## Table of density and volume per atom: crystals that contain tin

For 11 crystals that contain tin, density and volume per atom were calculated with PBEsol, using VASP. The table gives the results.

| crystal | structure | density (g/cm³) | volume per atom (Å³) |
|---|---|---|---|
| Rb2SnI5Cl | I4mm | 4.376 | 40.46 |
| Sn4Sb3As | Pm-3m | 7.018 | 27.06 |
| Si5Ge4Sn3 | P31m | 4.488 | 24.27 |
| Ge4Sn3C | R3m | 5.803 | 23.56 |
| Zn2GeSnP4 | I-4 | 4.411 | 20.99 |
| MgCd2Sn2S5 | Imm2 | 5.141 | 20.89 |
| SnAsF | half-Heusler | 6.126 | 19.21 |
| Cu4Au3PdSn4 | Amm2 | 11.378 | 17.35 |
| Ni3Ag3Sn2 | R3m | 9.976 | 15.34 |
| NbSnO4 | Cmmm | 6.296 | 12.12 |
| Ti2SnPbO6 | P4/mmm | 7.182 | 11.97 |

Rb2SnI5Cl has the largest volume per atom in the table, 40.46 Å³. Ti2SnPbO6 has the smallest, 11.97 Å³. As a rule, where the density is higher, the volume per atom is smaller. The tendency does not always hold. For Sn4Sb3As, the density is higher than for MgCd2Sn2S5 (7.018 g/cm³ against 5.141 g/cm³), and still its volume per atom is larger (27.06 Å³ against 20.89 Å³). Despite more room per atom, Sn4Sb3As is the denser one. Its atoms are heavier on average, 114 u compared with 65 u in MgCd2Sn2S5, and since density is mean atomic mass divided by volume per atom, that settles it. The same break shows for Cu4Au3PdSn4 against NbSnO4. With the higher density, 11.378 g/cm³ against 6.296 g/cm³, Cu4Au3PdSn4 still has a volume per atom that is larger, 17.35 Å³ against 12.12 Å³. Why is Cu4Au3PdSn4 denser than NbSnO4 when its volume per atom is larger? Its mean atomic mass is 119 u, against 46 u. Density is mean atomic mass divided by volume per atom, so the heavier atoms account for it. Similar density does not mean similar volume per atom. For Rb2SnI5Cl and Zn2GeSnP4, the density is 4.376 g/cm³ and 4.411 g/cm³, the volume per atom 40.46 Å³ and 20.99 Å³.